**Worked example with crystals that contain nitrogen and their minimum direct gaps**

For this exercise we took 9 crystals that contain nitrogen and calculated their minimum direct gaps with LDA, using ABINIT. The results are in the table. Before these calculations, the crystal structures had been relaxed with r2SCAN. We did not calculate the mean atomic mass. It came straight from the formula of each crystal.

\begin{tabular}{lrr}
\hline
crystal & minimum direct gap (eV) & mean atomic mass (u) \\
\hline
In3BN4 (R-3m) & 0.424 & 51.4 \\
Ga2InN3 (P6\_3mc) & 0.632 & 49.4 \\
Ti2N2O (I4/mmm) & 0.958 & 27.9 \\
YAl5N6 (P-3m1) & 1.137 & 25.7 \\
Li2TiN2 (P-3m1) & 1.454 & 18.0 \\
Hf2N2O (I4/mmm) & 2.149 & 80.2 \\
TiSiN2O (Cc) & 2.445 & 24.0 \\
Li2HN (R3m) & 2.651 & 7.2 \\
Al2BN3 (P6\_3mc) & 4.717 & 17.8 \\
\hline
\end{tabular}

The mean atomic mass and the minimum direct gap tended to move in opposite directions. Crystals whose mean atomic mass was higher mostly had a minimum direct gap that was smaller. Not all crystals followed this. Compared with Ti2N2O, Hf2N2O had a higher mean atomic mass, 80.2 u against 27.9 u, and still a larger minimum direct gap, 2.149 eV against 0.958 eV.